### Distance to the site's neighbours and change in volume per atom computed for chlorine-doped crystals

For 16 chlorine-doped crystals, the distance to the site's neighbours and change in volume per atom were calculated with PBEsol in the unnamed plane-wave code and are given in the table.

| crystal | crystal structure | defect | mean distance to neighbours (Å) | change in volume (%) |
|---|---|---|---|---|
| Ga2Se3 | I4_1md | Cl-doped, cell of 40 atoms | 2.54 | -0.3 |
| RuS2 | Pa-3 | Cl-doped, cell of 48 atoms | 2.41 | 0.3 |
| BeAg2SnSe4 | I-4 | Cl-doped, cell of 32 atoms | 2.00 | 0.7 |
| Ge | P6_3/mmc | Cl-doped, cell of 72 atoms | 2.74 | 0.8 |
| Ni3P | I-4 | Cl-doped, cell of 32 atoms | 2.38 | 1.3 |
| ReWO6 | Pmma | Cl-doped, cell of 32 atoms | 2.42 | 1.6 |
| Zr4O | R-3 | Cl-doped, cell of 30 atoms | 2.44 | 2.4 |
| TaAlO4 | C2/m | Cl-doped, cell of 36 atoms | 2.47 | 2.8 |
| BaZrO3 | P6_3/mmc | Cl-doped, cell of 30 atoms | 2.84 | 2.9 |
| MgZnCdO3 | P3m1 | Cl-doped, cell of 36 atoms | 2.54 | 3.0 |
| Y2CO | R-3m | Cl-doped, cell of 28 atoms | 2.66 | 3.1 |
| LaCuO3 | R-3c | Cl-doped, cell of 40 atoms | 2.16 | 3.4 |
| MgBi2O6 | P4_2/mnm | Cl-doped, cell of 36 atoms | 2.48 | 4.0 |
| Mg4ZnO5 | Immm | Cl-doped, cell of 50 atoms | 2.38 | 4.3 |
| HfGeO4 | I4_1/a | Cl-doped, cell of 24 atoms | 2.34 | 5.8 |
| ZrHfGe2O8 | I-4 | Cl-doped, cell of 24 atoms | 2.34 | 6.1 |

A distance to the site's neighbours of 2.84 Å is calculated for Cl-doped BaZrO3, the largest value in the table. The smallest, 2.00 Å, belongs to Cl-doped BeAg2SnSe4. Sorting by the change in volume per atom does not bring the distance to the site's neighbours into any recognisable order.